Density and formation energy of crystals that contain gold

Here 12 crystals that contain gold appear with their density and formation energy, each computed with rev-vdW-DF2 using CP2K.

```
crystal      structure  density (g/cm³)  formation energy (eV/atom)
NaAuH2S2            Pm             4.55                       -0.36
AlAuTe2          I-42d             6.46                       -0.30
GaAuTe2          I-42d             6.94                       -0.23
AuBS2            I-42d             7.04                       -0.17
In2AuSn2Sb         R3m             7.46                       -0.01
LiAuSb          P4_222             7.76                       -0.15
AuBiSe2           P3m1             7.82                        0.03
Au2Ge2Te5        P-3m1             8.18                       -0.11
Nb6AlAu           Pm-3             9.18                       -0.16
AuSn2Pb2          Ccc2             9.64                       -0.02
Ag3Au           P4/mmm            12.38                       -0.03
Ag3Au       Cu3Au type            12.40                       -0.05
```

In most pairs of crystals, the one with the higher density also has the higher formation energy. Compare Nb6AlAu with In2AuSn2Sb: Nb6AlAu has the higher density (9.18 g/cm³ versus 7.46 g/cm³) but the lower formation energy (-0.16 eV/atom versus -0.01 eV/atom). The tendency fails again for Ag3Au (Cu3Au type) against AuBiSe2. With 12.40 g/cm³, Ag3Au (Cu3Au type) has a higher density than AuBiSe2 with 7.82 g/cm³, while its formation energy, -0.05 eV/atom, is lower than the 0.03 eV/atom of AuBiSe2. The mean formation energy is -0.21 eV/atom for the 3 crystals that contain tellurium and -0.10 eV/atom for all others.